## The maximum atomic spin moment and gap between filled and empty levels of silicon vacancies

Calculations with PBE in GPAW give the maximum atomic spin moment and gap between filled and empty levels for each of the 7 silicon vacancies in the table. All crystal structures had first been relaxed with PBEsol, and the calculations start from these.

| crystal | crystal structure | defect | max. spin moment of an atom (μB) | gap between filled and empty levels (eV) |
|---|---|---|---|---|
| Si2GeN4 | P2_1/m | Si vacancy (site 2 of 2), cell of 27 atoms | 0.35 | 0.000 |
| Si3N4 | P31c | Si vacancy (site 2 of 2), cell of 27 atoms | 0.32 | 0.000 |
| HfSiC2 | P3m1 | Si vacancy (site 2 of 3), cell of 35 atoms | 0.00 | 0.000 |
| Si3Bi4O12 | I-43d | Si vacancy, cell of 37 atoms | 0.41 | 0.000 |
| Si5GeN8 | Pm | Si vacancy (site 5 of 5), cell of 27 atoms | 0.35 | 0.000 |
| SiO2 | C2 | Si vacancy (site 1 of 3), cell of 23 atoms | 0.60 | 0.695 |
| Si3GeO8 | C2 | Si vacancy (site 1 of 2), cell of 23 atoms | 0.56 | 0.879 |

The maximum atomic spin moment ranges from 0.00 μB for the Si vacancy in HfSiC2 to 0.60 μB for the Si vacancy in SiO2. There is a general trend in the table. When the maximum atomic spin moment is larger, the gap between filled and empty levels is in most cases larger as well. Compare the Si vacancy in SiO2 with the Si vacancy in Si3GeO8: the maximum atomic spin moment is larger for the Si vacancy in SiO2 (0.60 μB) than for the Si vacancy in Si3GeO8 (0.56 μB), while the gap between filled and empty levels of the Si vacancy in SiO2 (0.695 eV) is smaller than that of the Si vacancy in Si3GeO8 (0.879 eV). This is an exception to the tendency.